**Crystals that contain carbon and their computed volume per atom and bulk modulus**

I calculated the volume per atom and bulk modulus of 9 crystals that contain carbon with PET-MAD-S 1.6, using UPET, and put the results in the table below.

```json
[
  {"crystal": "Ti4InSbC2", "structure": "P-6m2", "volume per atom (Å³)": 15.0, "bulk modulus (GPa)": 127},
  {"crystal": "Ge5C3", "structure": "Pm", "volume per atom (Å³)": 14.3, "bulk modulus (GPa)": 129},
  {"crystal": "Ge2SnC3", "structure": "Cc", "volume per atom (Å³)": 13.2, "bulk modulus (GPa)": 163},
  {"crystal": "Ti3Nb3Al2C4", "structure": "P3m1", "volume per atom (Å³)": 13.0, "bulk modulus (GPa)": 180},
  {"crystal": "Zr3Hf4C3N4", "structure": "I4mm", "volume per atom (Å³)": 12.2, "bulk modulus (GPa)": 215},
  {"crystal": "AlRuWC", "structure": "P-6m2", "volume per atom (Å³)": 12.2, "bulk modulus (GPa)": 243},
  {"crystal": "Ta2VC3", "structure": "Immm", "volume per atom (Å³)": 10.4, "bulk modulus (GPa)": 250},
  {"crystal": "Ti2MoCN2", "structure": "I4/mmm", "volume per atom (Å³)": 9.8, "bulk modulus (GPa)": 273},
  {"crystal": "Ta2NbWC4", "structure": "R3m", "volume per atom (Å³)": 11.0, "bulk modulus (GPa)": 280}
]
```

Ta2NbWC4 has the highest bulk modulus in the table at 280 GPa, and Ti4InSbC2 has the lowest bulk modulus at 127 GPa. In general, the volume per atom goes down as the bulk modulus goes up. Where the bulk modulus is higher, the volume per atom tends to be smaller. One case that doesn't fit is Ta2NbWC4 compared with Ta2VC3. The bulk modulus of Ta2NbWC4 is 280 GPa and that of Ta2VC3 is 250 GPa, but the volume per atom of Ta2NbWC4 (11.0 Å³) is larger than the 10.4 Å³ of Ta2VC3.